Mean nearest-neighbour distance and work function of films that contain hafnium

For 10 films that contain hafnium we calculated mean nearest-neighbour distance and work function with LDA, using Quantum ESPRESSO, and collected the results in the table.

```json
[
  {"crystal": "ZrHf2C3(001)", "crystal structure": "Immm", "film": "14.6 Å", "mean nearest-neighbour distance (Å)": 2.244, "work function (eV)": 3.939},
  {"crystal": "Hf3V2C5(001)", "crystal structure": "–", "film": "12 Å, V at the surface", "mean nearest-neighbour distance (Å)": 2.084, "work function (eV)": 4.821},
  {"crystal": "ZrHfN2(11-20)", "crystal structure": "P-6m2", "film": "7.8 Å", "mean nearest-neighbour distance (Å)": 2.142, "work function (eV)": 4.055},
  {"crystal": "Zr2Hf3C5(001)", "crystal structure": "–", "film": "12 Å, Zr at the surface", "mean nearest-neighbour distance (Å)": 2.258, "work function (eV)": 4.256},
  {"crystal": "HfTaN2(11-20)", "crystal structure": "P-6m2", "film": "4.5 Å", "mean nearest-neighbour distance (Å)": 2.027, "work function (eV)": 4.194},
  {"crystal": "HfN(001)", "crystal structure": "rock salt", "film": "13.5 Å", "mean nearest-neighbour distance (Å)": 2.183, "work function (eV)": 2.552},
  {"crystal": "HfTiN2(110)", "crystal structure": "P4/mmm", "film": "4.3 Å", "mean nearest-neighbour distance (Å)": 2.084, "work function (eV)": 3.025},
  {"crystal": "HfC(110)", "crystal structure": "rock salt", "film": "9.7 Å", "mean nearest-neighbour distance (Å)": 2.201, "work function (eV)": 3.834},
  {"crystal": "HfTi5N6(100)", "crystal structure": "C2/m", "film": "9.0 Å", "mean nearest-neighbour distance (Å)": 2.037, "work function (eV)": 3.531},
  {"crystal": "Hf2Ti3Si5(010)", "crystal structure": "–", "film": "10 Å, Hf at the surface", "mean nearest-neighbour distance (Å)": 2.606, "work function (eV)": 3.716}
]
```

In this table, the work function and the mean nearest-neighbour distance are not related in any clear way. No crystal here exceeds the mean nearest-neighbour distance of Hf2Ti3Si5(010), which is 2.606 Å, and none falls below that of HfTaN2(11-20), which is 2.027 Å.